# Crystals of the CdI2 type compared by lattice parameter c and product of resistivity and mean free path

The lattice parameter c and product of resistivity and mean free path of 12 crystals of the CdI2 type were calculated with the unnamed plane-wave code at the r2SCAN level and are collected in the table.

| crystal | c (Å) | resistivity × mean free path (×10⁻¹⁶ Ω m²) |
|---|---|---|
| Sc2C | 5.661 | 18.91 |
| TiMo2 | 2.806 | 7.01 |
| AsTe2 | 5.485 | 7.31 |
| Ag2Pt | 7.123 | 9.48 |
| Ti2N | 4.780 | 8.71 |
| NbW2 | 2.771 | 8.38 |
| Cu2Ru | 6.359 | 6.34 |
| Ag2O | 4.881 | 11.39 |
| Zr2N | 5.257 | 10.85 |
| Nb2B | 5.029 | 9.81 |
| CoTe2 | 5.660 | 15.68 |
| Nb2C | 4.982 | 25.58 |

In this table there is no clear relation between lattice parameter c and product of resistivity and mean free path. Nb2B and Nb2C are close in lattice parameter c, 5.029 Å against 4.982 Å, but not in product of resistivity and mean free path, 9.81 ×10⁻¹⁶ Ω m² against 25.58 ×10⁻¹⁶ Ω m².